**Distance to the site's neighbours, substitution energy, maximum gap near the Fermi level and change in volume per atom across point defects in crystals that contain sulfur**

I ran 9 point defects in crystals that contain sulfur through VASP at the r2SCAN level. The table gives their distance to the site's neighbours, substitution energy, maximum gap near the Fermi level and change in volume per atom.

| crystal | crystal structure | defect | mean distance to neighbours (Å) | substitution energy (eV) | max. gap near the Fermi level (eV) | change in volume (%) |
|---|---|---|---|---|---|---|
| Pb5Se4S | R-3m | Ga-doped, cell of 30 atoms | 2.905 | 1.25 | 0.349 | -2.04 |
| MgSn2Se2S | P-3m1 | N-doped, cell of 24 atoms | 2.791 | 2.42 | 0.310 | -1.34 |
| MnGa2S4 | I-4 | Pb-doped, cell of 35 atoms | 2.668 | 1.93 | 1.068 | 3.10 |
| MgCdS2 | R-3m | Ga-doped, cell of 28 atoms | 2.648 | 1.11 | 1.367 | -0.75 |
| InAgS2 | I-42d | Hg-doped, cell of 32 atoms | 2.643 | 1.04 | 0.583 | 1.64 |
| NaAlTeS | Pmm2 | Sb-doped, cell of 32 atoms | 2.627 | 1.03 | 0.431 | -0.06 |
| Cd3HgSeS3 | R3m | Ga-doped, cell of 32 atoms | 2.377 | -0.49 | 0.615 | -0.59 |
| AlAgS2 | I-42d | Ti-doped, cell of 32 atoms | 2.355 | 0.12 | 1.245 | 0.92 |
| Cd5HgS6 | Pm | Al-doped, cell of 24 atoms | 2.293 | -0.29 | 1.164 | -0.81 |

The substitution energy ranges from -0.49 eV for Ga-doped Cd3HgSeS3 to 2.42 eV for N-doped MgSn2Se2S. If you sort by substitution energy, the distance to the site's neighbours mostly rises along with it. A higher substitution energy tends to mean a larger distance to the site's neighbours. Compare N-doped MgSn2Se2S with Ga-doped Pb5Se4S. N-doped MgSn2Se2S has a higher substitution energy (2.42 eV against 1.25 eV). Its distance to the site's neighbours, though, is smaller: 2.791 Å against 2.905 Å. The defects are neutral. Their energies are for atoms exchanged with the pure elements.